Calculated density of states near the Fermi level and mean nearest-neighbour distance of films with (11-20) faces

For 12 films with (11-20) faces, the density of states near the Fermi level and mean nearest-neighbour distance were calculated with PBE. The calculations were performed with VASP 6.6.1, and the results are collected in the table.

\begin{tabular}{lrrrr}
\hline
crystal & crystal structure & film & DOS within 0.2 eV of the Fermi level (states/eV per atom) & mean nearest-neighbour distance (Å) \\
\hline
NiPt(11-20) & R-3m & 6.8 Å & 1.59 & 2.5421 \\
TiCu(11-20) & – & 8 Å, Ti at the surface & 1.21 & 2.4781 \\
CoAg(11-20) & R-3m & 6.8 Å & 1.07 & 2.5052 \\
AlNiCu(11-20) & P3m1 & 4.0 Å & 0.99 & 2.4335 \\
FeCoNi(11-20) & P3m1 & 10.0 Å & 0.94 & 2.3861 \\
TiAs(11-20) & P6\_3/mmc & 9.1 Å & 0.80 & 2.4987 \\
HfTaN2(11-20) & P-6m2 & 4.6 Å & 0.72 & 2.0464 \\
HfNbN2(11-20) & P-6m2 & 7.6 Å & 0.56 & 2.1257 \\
TaN(11-20) & WC type & 8.7 Å & 0.53 & 2.1627 \\
Nb2CN(11-20) & P3m1 & 8.3 Å & 0.53 & 2.0168 \\
Ta2SeC(11-20) & P-6m2 & 6.4 Å & 0.51 & 2.2465 \\
MoSiC2(11-20) & R3m & 4.7 Å & 0.39 & 1.8811 \\
\hline
\end{tabular}

The density of states near the Fermi level is highest for NiPt(11-20) (1.59 states/eV per atom) and lowest for MoSiC2(11-20) (0.39 states/eV per atom). The mean nearest-neighbour distances and densities of states near the Fermi level in the table are broadly correlated: crystals with a larger mean nearest-neighbour distance mostly show a higher density of states near the Fermi level.

Counter to this tendency, the density of states near the Fermi level of Ta2SeC(11-20) (0.51 states/eV per atom) is lower than that of HfTaN2(11-20) (0.72 states/eV per atom), even though the mean nearest-neighbour distance of Ta2SeC(11-20) is larger (2.2465 Å vs 2.0464 Å). A further exception is found for TiAs(11-20) and AlNiCu(11-20): TiAs(11-20) has the larger mean nearest-neighbour distance of the two (2.4987 Å against 2.4335 Å), yet its density of states near the Fermi level (0.80 states/eV per atom) is lower than that of AlNiCu(11-20) (0.99 states/eV per atom). A mean density of states near the Fermi level of 1.17 states/eV per atom is obtained for the 3 crystals that contain nickel, compared with 0.70 states/eV per atom for the rest.